### Table of lattice parameter c and bulk modulus for crystals of space group R-3m that contain hydrogen

I used GPAW 26.7.0 with PBE to calculate the lattice parameter c and bulk modulus for 6 crystals of space group R-3m that contain hydrogen. The table gives the values I obtained.

| crystal | c (Å) | bulk modulus (GPa) |
|---|---|---|
| RbKH2 | 20.3054 | 13 |
| K2HCl | 21.0408 | 15 |
| Cs2HF | 21.7714 | 15 |
| AlGa3H12 | 16.0466 | 32 |
| CsRbH2 | 21.7001 | 10 |
| Al3GaH12 | 15.9554 | 33 |

In general I found that a larger lattice parameter c goes together with a lower bulk modulus, but not in every case. For Cs2HF and RbKH2, the relation is reversed. The lattice parameter c of Cs2HF is larger (21.7714 Å against 20.3054 Å), but its bulk modulus is higher (15 GPa against 13 GPa).